The density and mean nearest-neighbour distance given here for 8 crystals that contain indium are calculated values, obtained with PBE+D3(BJ) in CP2K 2026.2. The mean atomic mass follows from the composition and is therefore not a calculated result.

| crystal | density (g/cm³) | mean atomic mass (u) | mean nearest-neighbour distance (Å) |
|---|---|---|---|
| In2PN (R3m) | 5.53 | 69 | 2.29 |
| Ga2In2AsP3 (R3m) | 4.70 | 67 | 2.44 |
| GaInSe3 (R-3) | 5.87 | 84 | 2.60 |
| GaInSbAs (Pmm2) | 5.46 | 95 | 2.60 |
| In2CdSe4 (P-42m) | 5.43 | 94 | 2.63 |
| Ga2In2Sb3As (Amm2) | 5.50 | 101 | 2.64 |
| AlIn6Sb3As4 (Imm2) | 5.35 | 99 | 2.68 |
| GaInTe2 (P6_3mc) | 5.53 | 110 | 2.70 |

A higher mean atomic mass is in general accompanied by a larger mean nearest-neighbour distance. The tendency is not followed by In2PN and Ga2In2AsP3. Although the mean atomic mass of In2PN is higher (69 u against 67 u), its mean nearest-neighbour distance is smaller than that of Ga2In2AsP3 (2.29 Å against 2.44 Å).